Films that contain barium: surface energy and mean nearest-neighbour distance

This table gives surface energy and mean nearest-neighbour distance for 10 films that contain barium. None of these values are measured. They come from SevenNet-l3i5+D3(BJ) calculations carried out in SevenNet.

| crystal | crystal structure | film | surface energy (J/m²) | mean nearest-neighbour distance (Å) |
|---|---|---|---|---|
| BaLa2HfO6(001) | P2_1/c | 8.7 Å | 1.143 | 2.1794 |
| Ba2HfO4(001) | I4/mmm | 13.6 Å | 0.705 | 2.2809 |
| Ba2PCl(11-20) | R-3m | 9.2 Å | 0.628 | 3.0840 |
| Ba2LaNbO6(010) | C2/m | 9.2 Å | 1.281 | 2.1767 |
| BaScIO2(100) | Cmcm | 6.0 Å | 0.878 | 2.3945 |
| Ba2PbO4(001) | I4/mmm | 13.4 Å | 0.713 | 2.3350 |
| BaCd2As2(10-11) | P-3m1 | 13.9 Å | 0.803 | 2.8199 |
| BaAgBi(11-20) | P6_3/mmc | 7.4 Å | 0.718 | 3.0426 |
| BaLiTeF(100) | P4/nmm | 6.7 Å | 0.705 | 2.5965 |
| BaTa2O6(100) | Pbam | 9.1 Å | 0.986 | 2.0089 |

Looking at the surface energy column, the largest value is 1.281 J/m² for Ba2LaNbO6(010) and the smallest is 0.628 J/m² for Ba2PCl(11-20). Crystals with a larger mean nearest-neighbour distance mostly have a lower surface energy, though this is a tendency and not a strict rule.

The trend does not hold for BaCd2As2(10-11) and Ba2HfO4(001). The mean nearest-neighbour distance is 2.8199 Å for BaCd2As2(10-11) and 2.2809 Å for Ba2HfO4(001), while the surface energy is 0.803 J/m² and 0.705 J/m² respectively, so the surface energy of BaCd2As2(10-11) is higher. Averaged over the 6 crystals that contain oxygen, the surface energy is 0.951 J/m². For the remaining crystals the mean is 0.714 J/m².